The following table summarises the maximum gap near the Fermi level and distance to the site's neighbours obtained so far for 8 point defects in crystals that contain tin. Every value comes from a calculation with LDA, run in the unnamed code.

```
crystal     crystal structure                      defect  max. gap near the Fermi level (eV)  mean distance to neighbours (Å)
BaSrTiSnO6              F-43m   K-doped, cell of 40 atoms                               3.296                           2.8308
Sr2HfSnO6                C2/m                     4.17% F                               3.170                           2.2445
TiTl4SnF12              P-3m1  Pb-doped, cell of 36 atoms                               2.624                           2.8897
Si3SnC4                 P-43m  Bi-doped, cell of 64 atoms                               1.780                           2.1420
SnO                         –             6.25% As, sheet                               1.564                           2.6999
Si7SnC8                 F-43m                    3.12% As                               1.126                           2.2400
Cd2SnO4                  Pbam  Al-doped, cell of 28 atoms                               0.794                           1.9405
GeSnSb4Te8                  –               25% Pb, sheet                               0.366                           3.1531
```

Of all the entries, K-doped BaSrTiSnO6 shows the largest maximum gap near the Fermi level, namely 3.296 eV, and GeSnSb4Te8 with 25% Pb the smallest, namely 0.366 eV. No consistent trend links the maximum gap near the Fermi level to the distance to the site's neighbours across these crystals. The maximum gap near the Fermi level of Sr2HfSnO6 with 4.17% F and of Si7SnC8 with 3.12% As differs clearly (3.170 eV and 1.126 eV) even though their distance to the site's neighbours is nearly identical (2.2445 Å and 2.2400 Å).